## Films with (10-10) faces compared by density of states near the Fermi level and work function

The table below lists 6 films with (10-10) faces with their density of states near the Fermi level and work function, all calculated with rev-vdW-DF2 in CP2K. The crystal structures used here had been relaxed beforehand with r2SCAN.

```
crystal	crystal structure	film	DOS within 0.2 eV of the Fermi level (states/eV per atom)	work function (eV)
Ta5NbN6(10-10)	P-62m	13.5 Å	0.3	4.9
HfN(10-10)	NiAs type	8.1 Å	0.3	3.8
BaAu5(10-10)	P6/mmm	8.0 Å	0.7	4.7
CoS(10-10)	NiAs type	14.3 Å	0.9	5.3
ScAgGe(10-10)	P-62m	3.9 Å	1.0	4.2
Hf(10-10)	hcp	21.9 Å	1.0	4.1
```

The largest work function in the table belongs to CoS(10-10) (5.3 eV), and the smallest to HfN(10-10) (3.8 eV). We see no clear link between the density of states near the Fermi level and the work function for these crystals.